The table lists the electron affinity, minimum direct gap and ionisation energy of 7 sheets that contain cadmium. I calculated all values with LDA in Quantum ESPRESSO 7.5. For the structures, I used the result of a relaxation with PBE+D3(BJ) done before these runs.

```
crystal                    form  electron affinity (eV)  minimum direct gap (eV)  ionisation energy (eV)
CdPb3O4                2 layers                     3.0                     1.54                    4.32
CaCdH4O4               3 layers                     2.2                     2.64                    4.79
CdPbI4                 2 layers                     4.3                     2.35                    6.33
CdI2                   2 layers                     4.3                     2.31                    6.45
CdCl2                  3 layers                     4.8                     3.36                    8.12
HfCdCl6            single layer                     4.6                     3.57                    8.13
CdF2      turned 180°, F over F                     5.8                     3.36                    9.18
```

Where the ionisation energy is higher, the minimum direct gap is mostly larger too. Against this trend, CdI2 has a minimum direct gap of 2.31 eV, which is smaller than the 2.64 eV of CaCdH4O4, although its ionisation energy of 6.45 eV is higher than the 4.79 eV of CaCdH4O4. The minimum direct gap is largest for HfCdCl6 (3.57 eV) and smallest for CdPb3O4 (1.54 eV).